Calculated defect formation energy, density of states near the Fermi level and outward shift of the neighbours for titanium vacancies

The table lists the defect formation energy, density of states near the Fermi level and outward shift of the neighbours of 11 titanium vacancies, calculated with PBE+D3(BJ) in VASP 6.6.1.

| crystal | crystal structure | defect | defect formation energy (eV) | DOS within 0.4 eV of the Fermi level (states/eV per atom) | mean outward shift of neighbours (Å) |
|---|---|---|---|---|---|
| TiTeSe | P-3m1 | Ti vacancy, +1% biaxial strain in the (0001) plane, cell of 23 atoms | 3.561 | 0.62 | −0.08 |
| TiSnTe2S2 | P3m1 | Ti vacancy, cell of 23 atoms | 3.932 | 0.47 | −0.01 |
| TiSnTeS3 | P3m1 | Ti vacancy, cell of 23 atoms | 4.117 | 0.19 | −0.05 |
| LiTi3Se6 | P-3m1 | Ti vacancy (site 1 of 2), cell of 29 atoms | 4.605 | 0.44 | −0.06 |
| TiPt2Se6 | P-3m1 | Ti vacancy, cell of 35 atoms | 4.804 | 0.30 | −0.02 |
| TiPtSe4 | P-3m1 | Ti vacancy, cell of 23 atoms | 5.101 | 0.39 | −0.02 |
| TiPt2Se4S2 | P3m1 | Ti vacancy, cell of 35 atoms | 5.274 | 0.29 | 0.04 |
| TiSeS | P-3m1 | Ti vacancy (next to 6 Se), cell of 23 atoms | 5.778 | 0.46 | −0.05 |
| HfTiSe4 | P-3m1 | Ti vacancy, cell of 23 atoms | 5.783 | 0.40 | −0.02 |
| Ti3TaSe8 | P-3m1 | Ti vacancy (site 2 of 2), cell of 35 atoms | 5.872 | 0.51 | −0.08 |
| TiTaSnS6 | P3m1 | Ti vacancy, cell of 35 atoms | 7.491 | 0.39 | 0.01 |

Of all entries, the Ti vacancy in TiTaSnS6 has the highest defect formation energy (7.491 eV) and the Ti vacancy in TiTeSe the lowest defect formation energy (3.561 eV). No clear trend links the outward shift of the neighbours to the defect formation energy across these crystals. Averaged over the 3 crystals that contain tellurium, the defect formation energy is 3.870 eV. For the rest it is 5.588 eV.

Each defect is neutral, and its energy is taken relative to the pure elements, with which atoms are exchanged.